A comparison of mean nearest-neighbour distance, Debye temperature and entropy at 298 K across crystals that contain copper

This table summarises the mean nearest-neighbour distance, Debye temperature and entropy at 298 K of 10 crystals that contain copper. The values are not measured but were calculated with PET-OMAD-S in UPET.

```
crystal        structure  mean nearest-neighbour distance (Å)  elastic Debye temperature (K)  entropy at 298 K (J/(K·mol of atoms))
CuI          zinc blende                                2.579                          179.4                                   44.9
Y3CuAu2            P-3m1                                2.994                          225.3                                   47.9
CuW               P4/nmm                                2.567                          308.2                                   35.1
Mg4Cu4SnSb3        P-43m                                2.659                          317.4                                   34.1
ScInCu2          Heusler                                2.735                          328.5                                   36.7
Cu3Rh         Cu3Au type                                2.566                          345.5                                   32.5
LiCu3         Cu3Au type                                2.527                          356.2                                   28.5
CuRh3         Cu3Au type                                2.644                          417.2                                   32.4
Al2CuRh           P4/mmm                                2.564                          427.6                                   28.5
GaCuO2          P6_3/mmc                                1.879                          448.1                                   21.9
```

The Debye temperature is highest for GaCuO2, at 448.1 K, and lowest for CuI, at 179.4 K. The Debye temperature and the entropy at 298 K move in opposite directions in most cases, though not in every pair of crystals.

Y3CuAu2 departs from this tendency. Its Debye temperature is higher than that of CuI (225.3 K against 179.4 K), yet its entropy at 298 K is higher (47.9 J/(K·mol of atoms) against 44.9 J/(K·mol of atoms)). Of the crystals in the table, 3 contain rhodium. Their mean Debye temperature is 396.8 K, while that of the remaining crystals is 309.0 K.